**Table of formation energy, mean nearest-neighbour distance and band gap for crystals that contain magnesium**

This table gives the formation energy, mean nearest-neighbour distance and band gap for 11 crystals that contain magnesium. The values come from calculations with r2SCAN, done in the unnamed plane-wave code. The mean atomic mass depends only on the formula, not on the calculations.

```
crystal            mean atomic mass (u)  formation energy (eV/atom)  mean nearest-neighbour distance (Å)  band gap (eV)
Mg2TaO3 (Immm)                    46.26                       -2.18                                 2.07           0.00
Mg2SnPbS4 (Cmmm)                  62.84                       -0.96                                 2.79           0.00
BaMgAgGe2 (I-4m2)                 82.95                       -0.48                                 2.82           0.00
MgNbAl2O6 (R32)                   26.72                       -2.85                                 1.90           0.00
Sr2MgPd2 (C2/c)                   82.48                       -0.58                                 2.92           0.00
MgNi2Te3 (P6_322)                 87.42                       -0.25                                 2.73           0.00
Mg6TeSe5 (C2/m)                   55.69                       -1.36                                 2.71           2.03
Mg2CdWO6 (Imm2)                   44.09                       -2.17                                 1.92           2.17
MgZnSe2 (R3m)                     61.91                       -1.14                                 2.48           2.23
Mg4Te3Se (P-4m2)                  69.87                       -1.15                                 2.72           2.80
MgZnO2 (C2/c)                     30.42                       -2.26                                 2.11           2.97
```

The mean nearest-neighbour distance of Sr2MgPd2 is 2.92 Å, the largest in the table. The mean nearest-neighbour distance of MgNbAl2O6 is 1.90 Å, the smallest. Most crystals with a larger mean nearest-neighbour distance also have a higher mean atomic mass. The rule is not strict.

Sr2MgPd2 and MgNi2Te3 go against this tendency. The mean nearest-neighbour distance of Sr2MgPd2 is larger, 2.92 Å against 2.73 Å. Yet its mean atomic mass is lower, 82.48 u against 87.42 u. MgNi2Te3 and Mg6TeSe5 are close in mean nearest-neighbour distance (2.73 Å, 2.71 Å). They differ clearly in mean atomic mass (87.42 u, 55.69 u).